I've put the minimum optical phonon frequency, effective electron mass, volume per atom and maximum zone-centre phonon frequency without LO shift of 8 crystals of space group P3m1 into the table below. The figures come from PBE calculations run in VASP 6.6.1.

```
crystal     min. optical phonon at Γ (cm⁻¹)  electron mass (mₑ)  volume per atom (Å³)  max. phonon at Γ, no LO shift (cm⁻¹)
BaAlSiH                              136.51               0.288                 21.15                               1242.38
Al2GaSb3                              42.63               0.035                 30.17                                313.52
Zn2Cd2SeS3                            35.60               0.122                 23.96                                311.22
MgZn2Se3                              42.80               0.118                 24.73                                297.83
ZnPbS2                                34.56               0.447                 26.97                                290.50
HgPbS2                                14.28               0.178                 31.41                                247.11
CaZnSe2                               42.26               0.143                 29.46                                224.97
Zn2CdTe3                              30.50               0.066                 31.74                                177.16
```

The volume per atom is largest for Zn2CdTe3, at 31.74 Å³, and smallest for BaAlSiH, at 21.15 Å³. Broadly, the larger the volume per atom, the lower the maximum zone-centre phonon frequency without LO shift, though the rule is not strict. Take Al2GaSb3 and MgZn2Se3, which do not fit: the volume per atom of Al2GaSb3 is larger (30.17 Å³, against 24.73 Å³ for MgZn2Se3), whilst its maximum zone-centre phonon frequency without LO shift is higher (313.52 cm⁻¹, against 297.83 cm⁻¹).

Volumes from PBE are typically a bit larger than the measured values, and the densities correspondingly slightly lower.